**Computed maximum shift of a host atom and outward shift of the neighbours of point defects in crystals that contain copper**

The table below lists the maximum shift of a host atom and outward shift of the neighbours of 10 point defects in crystals that contain copper. All values were calculated with PBE in the unnamed code.

```
crystal     crystal structure                                                                                 defect  max. shift of a host atom (Å)  mean outward shift of neighbours (Å)
CoCu6Pt                P4/mmm                                                    Cu-on-Pt antisite, cell of 32 atoms                          0.039                                −0.034
Al4CoCu2Ir               Cmm2                                                    Ir-on-Cu antisite, cell of 32 atoms                          0.087                                 0.019
LuCu5                   F-43m                                            Cu vacancy (16-fold site), cell of 23 atoms                          0.030                                 0.023
Cu3TeS3Cl                  Cm  Cu vacancy (site 1 of 2), +0.5% biaxial strain in the (11-20) plane, cell of 31 atoms                          0.138                                 0.044
CuAu                  WC type                                                    Au-on-Cu antisite, cell of 36 atoms                          0.115                                 0.052
InCuO2                   R-3m                                                    In-on-Cu antisite, cell of 28 atoms                          0.195                                 0.124
Na6CuAuO4                Cmmm                                             Na vacancy (site 2 of 4), cell of 47 atoms                          0.467                                 0.137
InCuSe2                 I-42d                                                    In-on-Cu antisite, cell of 32 atoms                          0.249                                 0.246
AlCuSiSe4                 I-4                                                    Se-on-Si antisite, cell of 35 atoms                          0.291                                 0.279
CdCu2SnS4               I-42m                                                     Cd-on-S antisite, cell of 32 atoms                          0.608                                 0.317
```

At the top end, the outward shift of the neighbours of the Cd-on-S antisite in CdCu2SnS4 was 0.317 Å. At the bottom end was the Cu-on-Pt antisite in CoCu6Pt, with an outward shift of the neighbours of −0.034 Å. I found that a larger maximum shift of a host atom usually went together with a larger outward shift of the neighbours. The Cu-on-Pt antisite in CoCu6Pt and the Cu vacancy in LuCu5 went against this. With 0.039 Å, the Cu-on-Pt antisite in CoCu6Pt had a larger maximum shift of a host atom than the Cu vacancy in LuCu5, which had 0.030 Å. Even so, the outward shift of the neighbours of the Cu-on-Pt antisite in CoCu6Pt, −0.034 Å, was smaller than that of the Cu vacancy in LuCu5, 0.023 Å.